**Crystals that contain oxygen, calculated band gap and mean nearest-neighbour distance**

The 11 crystals that contain oxygen in the table come with their band gap and mean nearest-neighbour distance. These are PBE results from Quantum ESPRESSO 7.5.

| crystal | structure | band gap (eV) | mean nearest-neighbour distance (Å) |
|---|---|---|---|
| LaYAl2O6 | P4/mmm | 3.15 | 2.03 |
| LaCuSO | P4/nmm | 1.69 | 2.39 |
| CaSbO3 | cubic perovskite | 0.00 | 2.27 |
| HfTi3O8 | Cm | 2.34 | 1.94 |
| Al2O3 | I4/mmm | 4.31 | 1.78 |
| SrCaPt6O8 | Pm-3 | 0.00 | 2.14 |
| LaTaO4 | P-4m2 | 2.08 | 2.16 |
| ZrGe2SnO6 | Fm-3m | 1.57 | 2.21 |
| BaSrSeO | P4/mmm | 1.70 | 2.96 |
| HfSi3O8 | C2 | 5.10 | 1.65 |
| Ba2TiNbO6 | Fm-3m | 0.00 | 2.21 |

Of all entries, BaSrSeO has the largest mean nearest-neighbour distance, 2.96 Å. HfSi3O8 has the smallest one, 1.65 Å. A larger mean nearest-neighbour distance mostly goes with a smaller band gap here. BaSrSeO and SrCaPt6O8 go against this tendency. BaSrSeO has the larger mean nearest-neighbour distance (2.96 Å against 2.14 Å), but its band gap is larger (1.70 eV against 0.00 eV). SrCaPt6O8 has a mean nearest-neighbour distance of 2.14 Å and LaTaO4 one of 2.16 Å. Their band gap values, 0.00 eV and 2.08 eV, lie well apart.